This table collects the volume per atom, elastic constant C44 and Poisson's ratio of 14 crystals of space group P4/mmm that contain ruthenium. Each value was calculated in UPET 0.3.1 with PET-OMat-S.

```
crystal      volume per atom (Å³)  C44 (GPa)  Poisson's ratio
Al7Cu2Ru5                   13.49        103             0.27
Al4Co4NiRu                  11.93        130             0.27
Al6Co3PtRu2                 12.84        111             0.29
TaRu6W                      14.58        180             0.29
CoPdRu2                     13.35        151             0.29
Nb2Ru9Mo                    14.65        165             0.30
Al5Ni2PtRu2                 13.24         98             0.30
TaRhRu2                     14.77        169             0.30
TiGaRu2                     14.18         93             0.31
ZnRu2Sn                     15.33         82             0.31
NiPt2Ru                     14.29        109             0.32
MnAlRu6                     13.62        107             0.32
HfTiRu4Si4                  15.38         42             0.36
Ta2CuRu                     15.53         72             0.43
```

The volume per atom and the Poisson's ratio tend to rise together: where the volume per atom is larger, the Poisson's ratio is mostly higher too. TaRhRu2 and MnAlRu6 run against this tendency. TaRhRu2 has the larger volume per atom of the two (14.77 Å³ and 13.62 Å³), while its Poisson's ratio is lower (0.30 and 0.32). Averaged over the 3 crystals that contain cobalt, the volume per atom is 12.71 Å³. For the remaining crystals the mean is 14.46 Å³. The volume per atom ranges from 11.93 Å³ for Al4Co4NiRu to 15.53 Å³ for Ta2CuRu. Calculations such as these cannot establish that every crystal here can be made, and some of the crystals exist only on paper.